## Computed transverse speed of sound and volume per atom for crystals that contain calcium

Below are the transverse speed of sound and volume per atom for 16 crystals that contain calcium. I computed every value with r2SCAN in the unnamed plane-wave code.

| crystal | transverse speed of sound (km/s) | volume per atom (Å³) |
|---|---|---|
| Ca2AlAgTe4 (I-42m) | 1.01 | 37.3 |
| Ca3GeAs (Pm-3m) | 2.80 | 32.7 |
| Ca3La3Pb2 (R-3m) | 1.99 | 32.6 |
| Ca6Ge2SO (C2/m) | 2.89 | 24.4 |
| CaCdGeP2 (P6_3mc) | 2.69 | 23.3 |
| Ca6SiSnN2 (Fm-3m) | 3.61 | 22.6 |
| CaAl2 (cubic Laves) | 4.37 | 21.2 |
| CaPd5 (P6/mmm) | 2.46 | 17.9 |
| CaHgO2 (R-3m) | 1.61 | 17.2 |
| CaWO4 (I4_1/amd) | 2.36 | 15.0 |
| BaCaSn2O6 (P4/mmm) | 3.89 | 13.5 |
| Ca2ScBiO6 (R-3) | 3.60 | 13.2 |
| BaCaAlRuO6 (F-43m) | 4.35 | 11.6 |
| CaTiO3 (cubic perovskite) | 5.43 | 11.4 |
| Ca2AlRuO6 (Fm-3m) | 4.86 | 10.9 |
| CaB6 (Pm-3m) | 6.12 | 10.1 |

I get the lowest transverse speed of sound for Ca2AlAgTe4 (1.01 km/s) and the highest transverse speed of sound for CaB6 (6.12 km/s). On the whole the volume per atom falls as the transverse speed of sound rises, with some exceptions. Ca3GeAs and CaHgO2 do not fit the trend: transverse speed of sound 2.80 km/s against 1.61 km/s, yet volume per atom 32.7 Å³ against 17.2 Å³, so the volume per atom of Ca3GeAs is larger. There is one more case of this kind. Although the transverse speed of sound of Ca6Ge2SO (2.89 km/s) is higher than that of CaWO4 (2.36 km/s), the volume per atom of Ca6Ge2SO is larger, 24.4 Å³ compared with 15.0 Å³ for CaWO4.